### Table of point defects in crystals that contain indium with maximum shift of a host atom, outward shift of the neighbours and defect formation energy

The table lists the maximum shift of a host atom, outward shift of the neighbours and defect formation energy of 12 point defects in crystals that contain indium. All values were calculated with r2SCAN in VASP.

```
crystal,crystal structure,defect,max. shift of a host atom (Å),mean outward shift of neighbours (Å),defect formation energy (eV)
AlIn2PN2,Cm,"In vacancy (site 3 of 4), cell of 35 atoms",1.051,-0.166,4.5
In5AsP4,Cm,"P vacancy (site 2 of 4), cell of 29 atoms",0.730,-0.177,3.0
In5Sb2P3,R3m,"P-on-In antisite (site 5 of 5), cell of 30 atoms",0.324,-0.120,2.7
Ga5InAs6,Cm,"Ga vacancy (site 4 of 5), cell of 23 atoms",0.235,-0.160,3.5
In2SbP,P3m1,"P-on-In antisite (next to 1 P and 3 Sb), cell of 36 atoms",0.173,-0.069,1.9
In2O3,Ia-3,"O vacancy, cell of 39 atoms",0.146,-0.023,1.2
Ga2In3As5,R3m,"In-on-As antisite (site 5 of 5), cell of 30 atoms",0.127,0.108,2.1
Sc2AlInN4,Pmm2,"In vacancy, cell of 31 atoms",0.079,0.042,5.0
Sc4InN5,R-3m,"In-on-Sc antisite (site 2 of 2), cell of 30 atoms",0.071,0.051,4.6
Y3InC,Pm-3m,"Y-on-In antisite, cell of 35 atoms",0.066,0.056,4.0
Al3Ga2In3N8,P3m1,"Al-on-Ga antisite (site 2 of 2), cell of 48 atoms",0.061,-0.054,-1.9
GaIn5As5P,P3m1,"As-on-In antisite (site 5 of 5), cell of 36 atoms",0.025,-0.014,2.1
```

The outward shift of the neighbours and the maximum shift of a host atom tend to move in opposite directions. There may be exceptions. The tendency does not hold for the In-on-As antisite in Ga2In3As5 and the Al-on-Ga antisite in Al3Ga2In3N8. The outward shift of the neighbours of the In-on-As antisite in Ga2In3As5 is 0.108 Å, that of the Al-on-Ga antisite in Al3Ga2In3N8 is -0.054 Å. The maximum shift of a host atom of the In-on-As antisite in Ga2In3As5 is 0.127 Å, that of the Al-on-Ga antisite in Al3Ga2In3N8 is 0.061 Å, so it is larger for the In-on-As antisite in Ga2In3As5. The In-on-Sc antisite in Sc4InN5 and the As-on-In antisite in GaIn5As5P are another exception. The In-on-Sc antisite in Sc4InN5 has the larger outward shift of the neighbours, with 0.051 Å against -0.014 Å. Yet its maximum shift of a host atom of 0.071 Å is larger than that of the As-on-In antisite in GaIn5As5P, which is 0.025 Å. The defect energies assume neutral defects. They also assume that atoms go to or come from the pure elements.